Below you will find lattice parameter c, shear modulus and maximum zone-centre phonon frequency without LO shift of 8 crystals of space group Pmn2_1 that contain sulfur. The numbers come from SevenNet-l3i5 calculations run in SevenNet 0.13.0. These results say nothing about whether each crystal can be made. A few of them exist only on paper.

| crystal | c (Å) | shear modulus (GPa) | max. phonon at Γ, no LO shift (cm⁻¹) |
|---|---|---|---|
| GaAgHg2S4 | 6.7486 | 15.93 | 314 |
| MnCdS2 | 6.6821 | 12.41 | 286 |
| Mg2GaAgS4 | 6.5377 | 18.71 | 352 |
| ZnAg2SiS4 | 6.5139 | 17.39 | 494 |
| Zn2GaAgS4 | 6.4222 | 22.90 | 337 |
| Li2ZnSiS4 | 6.2396 | 18.57 | 509 |
| CuAgAs2S2 | 5.6850 | 16.33 | 353 |
| PbSO4 | 5.0578 | 16.81 | 1046 |

- GaAgHg2S4 comes out on top for lattice parameter c with 6.7486 Å, while PbSO4 sits at the bottom with 5.0578 Å.
- In most cases a larger lattice parameter c goes along with a lower maximum zone-centre phonon frequency without LO shift.
- GaAgHg2S4 and MnCdS2 are a case where it does not hold. GaAgHg2S4 has 6.7486 Å for lattice parameter c and MnCdS2 has 6.6821 Å, yet the maximum zone-centre phonon frequency without LO shift of GaAgHg2S4 is higher, at 314 cm⁻¹ against 286 cm⁻¹.
- Averaged over the 3 crystals that contain gallium, the lattice parameter c is 6.5695 Å. The others average 6.0357 Å.